Calculated maximum zone-centre phonon frequency without LO shift, density and lattice parameter a of crystals with the rock-salt structure

The following table gives maximum zone-centre phonon frequency without LO shift, density and lattice parameter a for 11 crystals with the rock-salt structure. The values were obtained from SevenNet-l3i5 calculations performed with SevenNet.

```
crystal	max. phonon at Γ, no LO shift (cm⁻¹)	density (g/cm³)	a (Å)
TaC	495	14.24	4.48
HfN	439	13.69	4.54
NbN	372	8.04	4.45
ZrN	452	7.11	4.61
CdO	240	7.78	4.79
SbTe	38	6.51	6.34
TiN	486	5.35	4.25
TaN	385	15.00	4.42
CeP	214	5.83	5.80
LaN	132	6.79	5.31
TaP	259	10.98	5.04
```

The maximum zone-centre phonon frequency without LO shift ranges from 38 cm⁻¹ for SbTe to 495 cm⁻¹ for TaC. The table shows maximum zone-centre phonon frequency without LO shift and lattice parameter a moving in opposite directions: where the maximum zone-centre phonon frequency without LO shift is higher, the lattice parameter a is mostly smaller. ZrN and NbN run against this tendency. The maximum zone-centre phonon frequency without LO shift of ZrN is higher (452 cm⁻¹ against 372 cm⁻¹), yet its lattice parameter a is larger (4.61 Å against 4.45 Å). The group series TiN 486 cm⁻¹, ZrN 452 cm⁻¹, HfN 439 cm⁻¹ shows a steady decrease in maximum zone-centre phonon frequency without LO shift from each member to the next.